## Calculated density of states near the Fermi level, defect formation energy, outward shift of the neighbours and maximum shift of a host atom for barium vacancies

The table lists the density of states near the Fermi level, defect formation energy, outward shift of the neighbours and maximum shift of a host atom of 12 barium vacancies, calculated with PBEsol in Quantum ESPRESSO 7.5.

| crystal | crystal structure | defect | DOS within 0.4 eV of the Fermi level (states/eV per atom) | defect formation energy (eV) | mean outward shift of neighbours (Å) | max. shift of a host atom (Å) |
|---|---|---|---|---|---|---|
| BaPd2 | cubic Laves | Ba vacancy, cell of 23 atoms | 0.332 | 0.2 | -0.067 | 0.419 |
| Ba3Sr | Fm-3m | Ba vacancy (next to 8 Ba), cell of 31 atoms | 1.483 | 0.9 | -0.149 | 0.187 |
| Ba2Mg | I4/mcm | Ba vacancy, cell of 23 atoms | 1.445 | 1.0 | -0.045 | 0.457 |
| Ba | bcc | Ba vacancy, cell of 31 atoms | 1.504 | 1.2 | -0.162 | 0.168 |
| BaSi | Cmcm | Ba vacancy, cell of 27 atoms | 0.442 | 1.2 | -0.018 | 0.168 |
| Ba2ZrTaO6 | P4/mmm | Ba vacancy, cell of 29 atoms | 0.095 | 2.1 | 0.074 | 0.138 |
| BaRh2As2 | I4/mmm | Ba vacancy, cell of 24 atoms | 0.556 | 2.5 | -0.023 | 0.168 |
| BaTi2Sb2S | P4/mmm | Ba vacancy, cell of 23 atoms | 0.923 | 3.0 | -0.090 | 0.876 |
| BaSi2 | P6/mmm | Ba vacancy, cell of 35 atoms | 0.559 | 3.1 | 0.014 | 0.058 |
| BaMoO3 | cubic perovskite | Ba vacancy, cell of 34 atoms | 0.352 | 3.5 | 0.017 | 0.045 |
| BaPtSi3 | I4mm | Ba vacancy, cell of 24 atoms | 0.354 | 3.7 | -0.075 | 0.156 |
| BaPd2As2 | P4/mmm | Ba vacancy, cell of 29 atoms | 0.511 | 4.0 | -0.014 | 0.077 |

Of all entries, the Ba vacancy in BaTi2Sb2S reaches the largest maximum shift of a host atom (0.876 Å) and the Ba vacancy in BaMoO3 the smallest (0.045 Å). As the outward shift of the neighbours increases, the maximum shift of a host atom mostly decreases. The Ba vacancy in Ba2Mg and the Ba vacancy in Ba run against this tendency: the Ba vacancy in Ba2Mg has the larger outward shift of the neighbours (-0.045 Å against -0.162 Å), yet its maximum shift of a host atom is larger, 0.457 Å against 0.168 Å.